Here are band gap, elastic constant C12 and lattice parameter a for 7 crystals of space group Fm-3m that contain bromine. The calculations used r2SCAN and were carried out in the unnamed code. The mean atomic mass is derived from the formula, not from the calculations.

<table>
<tr><th>crystal</th><th>band gap (eV)</th><th>mean atomic mass (u)</th><th>C12 (GPa)</th><th>a (Å)</th></tr>
<tr><td>K2SeBr6</td><td>1.9</td><td>70.73</td><td>11.51</td><td>10.5010</td></tr>
<tr><td>Cs2AlCuBr6</td><td>0.5</td><td>83.58</td><td>146.40</td><td>10.5519</td></tr>
<tr><td>Rb2SeBr6</td><td>2.0</td><td>81.04</td><td>10.24</td><td>10.6318</td></tr>
<tr><td>Cs2SeBr6</td><td>2.1</td><td>91.58</td><td>8.34</td><td>10.8815</td></tr>
<tr><td>Cs2ScInBr6</td><td>2.4</td><td>90.50</td><td>6.86</td><td>11.5459</td></tr>
<tr><td>Cs2InSbBr6</td><td>0.3</td><td>98.18</td><td>4.68</td><td>11.6710</td></tr>
<tr><td>Cs2InBiBr6</td><td>0.8</td><td>106.90</td><td>4.34</td><td>11.8079</td></tr>
</table>

Where the lattice parameter a is larger, the elastic constant C12 is usually lower. Cs2AlCuBr6 and K2SeBr6 run against this tendency. The lattice parameter a of Cs2AlCuBr6 is larger, at 10.5519 Å against 10.5010 Å. Yet its elastic constant C12 is higher, at 146.40 GPa against 11.51 GPa.